This table gives calculated lattice parameter a, density and band gap of 11 crystals of space group Fm-3m that contain oxygen. The calculations were done with WC in SIESTA. The mean atomic masses were not computed but derived from the formulas.

| crystal | a (Å) | density (g/cm³) | mean atomic mass (u) | band gap (eV) |
|---|---|---|---|---|
| BaCaTi2O6 | 7.843 | 5.08 | 36.91 | 1.782 |
| K2TaNbO6 | 7.978 | 5.86 | 44.80 | 1.658 |
| BaCaZr2O6 | 8.301 | 5.29 | 45.59 | 3.125 |
| Sr2ZrSnO6 | 8.217 | 5.76 | 48.12 | 3.942 |
| BaSrZr2O6 | 8.327 | 5.79 | 50.34 | 3.133 |
| BaCaSn2O6 | 8.212 | 6.13 | 51.08 | 0.664 |
| Ba2TiSnO6 | 8.135 | 6.63 | 53.72 | 2.659 |
| Sr2ZrHfO6 | 8.235 | 6.43 | 54.09 | 3.405 |
| Ba2HfTiO6 | 8.136 | 7.36 | 59.70 | 2.388 |
| Ba2ZnWO6 | 8.106 | 7.73 | 61.99 | 2.962 |
| BaCaHf2O6 | 8.236 | 7.49 | 63.04 | 3.527 |

BaSrZr2O6 has the largest lattice parameter a in the table (8.327 Å), and BaCaTi2O6 has the smallest lattice parameter a (7.843 Å). Most crystals with a larger band gap also have a larger lattice parameter a, with some exceptions. The trend does not always hold. Sr2ZrSnO6 has a larger band gap than BaCaZr2O6 (3.942 eV against 3.125 eV), yet its lattice parameter a is smaller: 8.217 Å compared with 8.301 Å. The mean lattice parameter a is 8.270 Å among the 4 crystals that contain zirconium and 8.092 Å among the others. With one element moving down its group, the lattice parameter a does not change steadily in one direction (BaCaTi2O6 7.843 Å, BaCaZr2O6 8.301 Å, BaCaHf2O6 8.236 Å).

These results do not establish that all of the crystals can be synthesized, and some exist only as calculated structures.